# Crystals that contain silver: density and mean nearest-neighbour distance

Below are density and mean nearest-neighbour distance for 13 crystals that contain silver. The values were computed with PBEsol, using VASP 6.6.1. Calculations of this kind do not determine which crystals can be made. Some of those listed exist only on paper.

```
crystal	structure	density (g/cm³)	mean nearest-neighbour distance (Å)
Ga3Ag	P6_3/mmc	7.53	2.877
CsKTlAgCl6	P4/nmm	4.09	2.803
CsRbInAgCl6	F-43m	3.92	2.765
Ga8AgAu	C222	7.88	2.610
In2Ag2Te3S	C2	5.87	2.597
NiAg	CsCl type	10.29	2.595
InCdAgSe3	Cm	5.72	2.590
TaAgP2	R-3m	8.82	2.585
LiLu2AgS4	Pm	5.89	2.472
ZrZnCuAgSe4	I-4	5.59	2.444
Ag4SiGePb2S8	C2	5.39	2.320
Na2ScAgF6	Fm-3m	3.22	2.241
ScAgSn2O6	I-42m	6.68	2.115
```

No clear connection between density and mean nearest-neighbour distance is apparent here.